Distance to the site's neighbours and change in volume per atom of vanadium-doped crystals: Calculated Values

The table lists the distance to the site's neighbours and change in volume per atom of 11 vanadium-doped crystals, calculated with rev-vdW-DF2 in VASP 6.6.1.

| crystal | crystal structure | defect | mean distance to neighbours (Å) | change in volume (%) |
|---|---|---|---|---|
| MoTe2 | P6_3/mmc | V-doped, +1% biaxial strain in the (0001) plane, cell of 24 atoms | 2.696 | -1.751 |
| WMo3Te8 | P-6m2 | V-doped, cell of 36 atoms | 2.693 | -0.450 |
| WTe2 | P6_3/mmc | V-doped, cell of 24 atoms | 2.691 | -0.450 |
| ZrSe2 | CdI2 type | V-doped, cell of 27 atoms | 2.572 | -2.748 |
| WMoTe3S | P3m1 | V-doped, cell of 24 atoms | 2.552 | -0.169 |
| PtSe2 | CdI2 type | V-doped, +1.5% biaxial strain in the (0001) plane, cell of 27 atoms | 2.537 | 1.292 |
| MoTeSe | P-6m2 | V-doped, cell of 24 atoms | 2.516 | -0.795 |
| NbMoSe2S2 | P-6m2 | V-doped, cell of 24 atoms | 2.494 | -0.225 |
| TaWTeS3 | P3m1 | V-doped, cell of 24 atoms | 2.403 | -1.388 |
| TiS2 | CdI2 type | V-doped, +1% biaxial strain in the (0001) plane, cell of 27 atoms | 2.389 | -0.371 |
| WMoO6 | Pm | V-doped, cell of 32 atoms | 1.848 | -0.583 |

In this table, the distance to the site's neighbours and the change in volume per atom show no clear relation. For the rest of the table the mean distance to the site's neighbours is 2.368 Å, compared with 2.592 Å for the 6 crystals that contain tellurium. With almost equal distances to the site's neighbours of 2.572 Å and 2.552 Å, the crystals V-doped ZrSe2 and V-doped WMoTe3S still differ in change in volume per atom, at -2.748 % and -0.169 %.